Change in volume per atom and distance to the site's neighbours of point defects in crystals that contain gallium

This table covers 10 point defects in crystals that contain gallium. It shows change in volume per atom and distance to the site's neighbours. Each value is a PET-MAD-S 1.6+D3(BJ) result from UPET.

```
crystal    crystal structure                                         defect  change in volume (%)  mean distance to neighbours (Å)
Al4GaSb5                 R3m                     Si-doped, cell of 40 atoms                 -1.17                             2.45
GaSb                wurtzite                                       5.56% Te                  0.58                             2.75
GaInSe2                   Pm                     Cd-doped, cell of 32 atoms                  1.00                             2.66
GaAlN2                  P3m1                     In-doped, cell of 32 atoms                  2.71                             2.09
AlGaIn2P4                 Cm  25% Si, −2% biaxial strain in the (001) plane                 -2.58                             2.30
GaAs             zinc blende                      S-doped, cell of 32 atoms                 -0.04                             2.49
GaCuTe2                I-42d                     Pb-doped, cell of 32 atoms                  2.60                             2.95
GaInSb2                   C2                                       8.33% Se                 -0.68                             2.70
AlGa5P2N4                 Cm                                        8.33% C                  0.24                             1.98
LiGaPb2O6              P-31m                     In-doped, cell of 30 atoms                 -0.81                             2.17
```

Change in volume per atom spans from -2.58 % for AlGaIn2P4 with 25% Si to 2.71 % for In-doped GaAlN2. So In-doped GaAlN2 has the largest change in volume per atom and AlGaIn2P4 with 25% Si the smallest change in volume per atom. Knowing the distance to the site's neighbours of a crystal here does not help predict its change in volume per atom.